### Distance to the site's neighbours and change in volume per atom of point defects in crystals that contain magnesium

For 7 point defects in crystals that contain magnesium, we calculated the distance to the site's neighbours and change in volume per atom with SevenNet-0, using SevenNet. The results are collected in the table below.

| crystal | crystal structure | defect | mean distance to neighbours (Å) | change in volume (%) |
|---|---|---|---|---|
| Mg3Zn3TeSe5 | P31m | 6.67% Sb | 2.65 | 1.471 |
| Mg2NbAlO6 | R3 | 12.5% Au | 2.46 | 1.851 |
| CaMgFeH6 | F-43m | In-doped, cell of 36 atoms | 1.88 | 7.624 |
| MgCdTe2 | P-4m2 | 25% In | 2.92 | 0.883 |
| Mg3B2S6 | Pnnm | 16.7% Sb | 2.76 | 2.780 |
| MgZn4O5 | Imm2 | 25% Fe | 2.05 | 1.368 |
| Mg4ZnO5 | R-3m | Li-doped, cell of 40 atoms | 2.18 | -0.432 |

Among these crystals, MgCdTe2 with 25% In has the largest distance to the site's neighbours, 2.92 Å, and In-doped CaMgFeH6 the smallest, 1.88 Å. No systematic connection between the change in volume per atom and the distance to the site's neighbours is apparent in these results.